### Results for films that contain thallium: electron affinity, surface energy and band gap

My calculations with PBEsol in VASP gave the electron affinity, surface energy and band gap of the 14 films that contain thallium shown in the table.

| crystal | crystal structure | film | electron affinity (eV) | surface energy (J/m²) | band gap (eV) |
|---|---|---|---|---|---|
| Tl2BiSbSe4(010) | C2/m | 8.4 Å | 3.604 | 0.313 | 1.0 |
| GaInTl2Se4(110) | P2/m | 17.0 Å | 4.460 | 0.222 | 0.2 |
| InTlSe2(101) | I4/mcm | 5.2 Å | 3.288 | 0.237 | 1.4 |
| Tl3AsSe3(11-20) | R3m | 9.8 Å | 3.610 | 0.256 | 1.0 |
| CsTlP2S6(100) | Imm2 | 7.1 Å | 3.891 | 0.087 | 1.8 |
| In2TlP3(11-20) | P3m1 | 6.3 Å | 4.537 | 0.649 | 0.6 |
| CsTlICl(110) | P4mm | 17.1 Å | 2.224 | 0.085 | 2.7 |
| TlBS3(010) | P2_1/c | 11.8 Å | 2.944 | 0.082 | 1.8 |
| TlS(101) | I4/mcm | 7.7 Å | 3.860 | 0.416 | 1.0 |
| Tl2FeGeTe4(100) | I-42m | 12.3 Å | 4.652 | 0.196 | 0.1 |
| TlBiTeSe(11-20) | R3m | 6.5 Å | 4.165 | 0.481 | 0.2 |
| RbTlO(100) | P4/nmm | 5.1 Å | 2.357 | 0.131 | 1.3 |
| GaTlAsP(11-20) | P3m1 | 10.2 Å | 4.270 | 0.326 | 0.6 |
| Tl2BrCl(11-20) | R-3m | 4.5 Å | 2.224 | 0.112 | 3.6 |

The band gap ranges from 0.1 eV for Tl2FeGeTe4(100) to 3.6 eV for Tl2BrCl(11-20). In general I found that a larger electron affinity goes together with a smaller band gap, but not in every case. For CsTlP2S6(100) and Tl2BiSbSe4(010), the relation is reversed. The electron affinity of CsTlP2S6(100) is larger (3.891 eV against 3.604 eV), but its band gap is larger (1.8 eV against 1.0 eV).